### Calculated Poisson's ratio, transverse speed of sound and volume per atom for elemental crystals

The table lists 10 elemental crystals with their Poisson's ratio, transverse speed of sound and volume per atom. All values were calculated with CHGNet 0.3.0 in the chgnet package.

```
crystal  structure  Poisson's ratio  transverse speed of sound (km/s)  volume per atom (Å³)
Y              fcc           0.3998                             1.375                  32.9
Sc             fcc           0.3873                             1.927                  24.7
Se           Pm-3m           0.4371                             1.405                  21.8
Si         diamond           0.2505                             4.285                  20.4
Ta             bcc           0.4340                             1.282                  18.4
Al             fcc           0.4136                             1.861                  16.5
Ir             fcc           0.3985                             1.866                  14.6
Ru             fcc           0.4265                             1.910                  14.0
Co             fcc           0.3318                             2.244                  10.8
Ni             fcc           0.3562                             2.753                  10.8
```

Of all entries, Se has the highest Poisson's ratio (0.4371). At the other end stands Si, with 0.2505. The transverse speed of sound and the Poisson's ratio tend to move in opposite directions. Where the transverse speed of sound is higher, the Poisson's ratio is mostly lower. Compare Ru and Y. The transverse speed of sound of Ru is higher, at 1.910 km/s against 1.375 km/s. Yet its Poisson's ratio is higher: 0.4265 against 0.3998.